## Table: density and volume per atom for crystals of space group P3m1 that contain carbon

Below are 10 crystals of space group P3m1 that contain carbon with their density and volume per atom. The values were calculated with SevenNet-0, using SevenNet. The mean atomic masses are taken from the formulas and were not calculated.

```json
[
  {"crystal": "GeSnPb4C2", "density (g/cm³)": 8.4, "mean atomic mass (u)": 131, "volume per atom (Å³)": 25.95},
  {"crystal": "Ge5PbC2", "density (g/cm³)": 6.8, "mean atomic mass (u)": 74, "volume per atom (Å³)": 18.16},
  {"crystal": "Sn2PbC3", "density (g/cm³)": 7.8, "mean atomic mass (u)": 80, "volume per atom (Å³)": 17.07},
  {"crystal": "Si5Ge2PbC4", "density (g/cm³)": 4.9, "mean atomic mass (u)": 45, "volume per atom (Å³)": 15.16},
  {"crystal": "Si4GeSn2C5", "density (g/cm³)": 4.8, "mean atomic mass (u)": 40, "volume per atom (Å³)": 13.92},
  {"crystal": "HfSiC2", "density (g/cm³)": 7.4, "mean atomic mass (u)": 58, "volume per atom (Å³)": 12.90},
  {"crystal": "TiCrAlC", "density (g/cm³)": 4.6, "mean atomic mass (u)": 35, "volume per atom (Å³)": 12.46},
  {"crystal": "Zr4Hf2CN5", "density (g/cm³)": 9.1, "mean atomic mass (u)": 67, "volume per atom (Å³)": 12.24},
  {"crystal": "Si6GeC5", "density (g/cm³)": 3.5, "mean atomic mass (u)": 25, "volume per atom (Å³)": 11.85},
  {"crystal": "TiTaNbC3", "density (g/cm³)": 9.0, "mean atomic mass (u)": 60, "volume per atom (Å³)": 10.97}
]
```

There is a tendency for the mean atomic mass to be higher in crystals whose density is higher. Not every pair follows the tendency. Zr4Hf2CN5 has a higher density than GeSnPb4C2 (9.1 g/cm³ against 8.4 g/cm³), yet its mean atomic mass of 67 u is lower than the 131 u of GeSnPb4C2. GeSnPb4C2 is less dense than Zr4Hf2CN5 because its volume per atom is larger, 25.95 Å³ against 12.24 Å³. This holds although its atoms are heavier, as density is mean atomic mass over volume per atom. TiTaNbC3 and Ge5PbC2 do not fit the tendency either. With 9.0 g/cm³, the density of TiTaNbC3 is higher than the 6.8 g/cm³ of Ge5PbC2, but the mean atomic mass of TiTaNbC3 is lower, at 60 u against 74 u. The heavier atoms of Ge5PbC2 are outweighed by the room they take up: 18.16 Å³ per atom, against 10.97 Å³ for TiTaNbC3. Because density is mean atomic mass divided by volume per atom, Ge5PbC2 ends up the less dense crystal. The density is highest for Zr4Hf2CN5 (9.1 g/cm³) and lowest for Si6GeC5 (3.5 g/cm³). Split the table by whether the crystals contain silicon: the 4 that do average 5.2 g/cm³ in density, the others 7.6 g/cm³. Calculations of this kind do not show whether all of these crystals can be made, and some of them exist only on paper.